I ran PBE+D3(BJ) calculations in VASP 6.6.1 for 6 elemental crystals and collected their density of states near the Fermi level, Fermi velocity, Debye temperature and bulk modulus in the table below.

| crystal | structure | DOS within 0.2 eV of the Fermi level (states/eV per atom) | mean Fermi velocity (×10⁵ m/s) | elastic Debye temperature (K) | bulk modulus (GPa) |
|---|---|---|---|---|---|
| Cu | fcc | 0.29 | 11.041 | 383.45 | 165 |
| S | Pm-3m | 0.45 | 14.887 | 324.61 | 93 |
| Al | fcc | 0.39 | 14.258 | 469.92 | 88 |
| As | Pm-3m | 0.42 | 15.979 | 316.42 | 86 |
| Sb | hcp | 0.66 | 11.303 | 190.20 | 57 |
| In | I4/mmm | 0.45 | 14.911 | 89.31 | 42 |

- I see a tendency for the bulk modulus to follow the Debye temperature: where the Debye temperature is higher, the bulk modulus is mostly higher too.
- An example against the trend: Al has a higher Debye temperature than Cu, 469.92 K compared with 383.45 K, and still a lower bulk modulus, 88 GPa compared with 165 GPa.
- The bulk modulus ranges from 42 GPa for In to 165 GPa for Cu.